# Shear modulus and minimum optical phonon frequency of crystals that contain germanium from calculation

Using UPET, we computed the shear modulus and minimum optical phonon frequency of 10 crystals that contain germanium at the PET-OMAD-S level. The results are listed in the table.

| crystal | structure | shear modulus (GPa) | min. optical phonon at Γ (cm⁻¹) |
|---|---|---|---|
| Ta3SiGe5 | C2 | 110.69 | 100 |
| TaVSi2Ge2 | Cm | 107.48 | 147 |
| ZrWSi3Ge | Amm2 | 97.85 | 130 |
| HfGeO4 | I4_1/a | 94.84 | 138 |
| SiGe3 | P-4m2 | 42.72 | 84 |
| Si4GeSn3 | Cmm2 | 29.17 | 49 |
| Si2GeSn3 | Imm2 | 25.26 | 45 |
| CaLi4LaGe4 | C2/m | 24.08 | 75 |
| ZrPtGe2 | Pmn2_1 | 19.94 | 57 |
| Ge7Pb5 | P3 | 16.79 | 23 |

A higher minimum optical phonon frequency is, for most of the crystals, accompanied by a higher shear modulus. For HfGeO4 and Ta3SiGe5 the trend is reversed: HfGeO4 has the higher minimum optical phonon frequency of the two (138 cm⁻¹ against 100 cm⁻¹), while its shear modulus is lower (94.84 GPa against 110.69 GPa). The highest shear modulus in the table belongs to Ta3SiGe5 (110.69 GPa) and the lowest shear modulus to Ge7Pb5 (16.79 GPa).